Listed below are 15 crystals that contain germanium together with their volume per atom and density. These quantities were computed with PBE+D3(BJ), and the calculations were run in GPAW. Unlike the other quantities, the mean atomic mass is determined by the formula alone and was not calculated.

```
crystal   structure  mean atomic mass (u)  volume per atom (Å³)  density (g/cm³)
LiAgGe     P6_3/mmc                    62                 16.29             6.37
GeO2       fluorite                    35                  9.18             6.31
GeSn2Se6        R-3                    87                 24.31             5.95
GeSn3Se8       C2/m                    88                 24.68             5.95
GePbAs2         R3m                   107                 30.00             5.95
ZnGeN2         P3m1                    42                 11.70             5.89
CdGeAs2       I-42d                    84                 25.20             5.52
CdGeI4           Pm                   115                 35.31             5.43
Ge2Se3S       P-3m1                    69                 21.52             5.33
GeSeS          P3m1                    61                 20.76             4.90
SiGe2Sn       P-4m2                    73                 24.90             4.87
BeGeN2        P-6m2                    27                 10.67             4.27
Ge2Se3S          Cm                    69                 27.29             4.20
TiGeSeS3       P3m1                    49                 19.58             4.18
GeSnS4       I4_1/a                    53                 23.71             3.73
```

The volume per atom ranges from 9.18 Å³ for GeO2 to 35.31 Å³ for CdGeI4. In general, the mean atomic mass tends to be higher where the volume per atom is larger.

Ge2Se3S (Cm) and GeSn2Se6 do not follow the tendency. The volume per atom is 27.29 Å³ for Ge2Se3S (Cm) and 24.31 Å³ for GeSn2Se6, so larger for Ge2Se3S (Cm), while the mean atomic mass of Ge2Se3S (Cm) (69 u) is lower than that of GeSn2Se6 (87 u). A further exception is found for CdGeAs2 and GeSn3Se8: CdGeAs2 has the larger volume per atom of the two (25.20 Å³ against 24.68 Å³), yet its mean atomic mass of 84 u is lower than that of GeSn3Se8 (88 u).